Change in volume per atom and distance to the site's neighbours of point defects in crystals that contain arsenic

We calculated the change in volume per atom and distance to the site's neighbours of 7 point defects in crystals that contain arsenic with revPBE+D3(BJ), using CP2K, and list them in the table.

| crystal | crystal structure | defect | change in volume (%) | mean distance to neighbours (Å) |
|---|---|---|---|---|
| LaAs | rock salt | 6.25% Ca | -0.38 | 3.0475 |
| B2SbAs | R3m | Sn-doped, cell of 28 atoms | -0.06 | 2.2189 |
| In4As3P | Amm2 | 6.25% Pb | 1.23 | 2.7404 |
| Al5GaAs6 | Pmm2 | Si-doped, cell of 24 atoms | 0.03 | 2.3916 |
| Al4Sb3As | P-43m | Zn-doped, cell of 32 atoms | -0.28 | 2.5719 |
| Al4As3P | P-43m | Zn-doped, cell of 32 atoms | -0.10 | 2.4109 |
| In6As5P | Pm | Se-doped, cell of 24 atoms | 1.45 | 2.7412 |

In this table, the change in volume per atom and the distance to the site's neighbours show no clear relation to each other.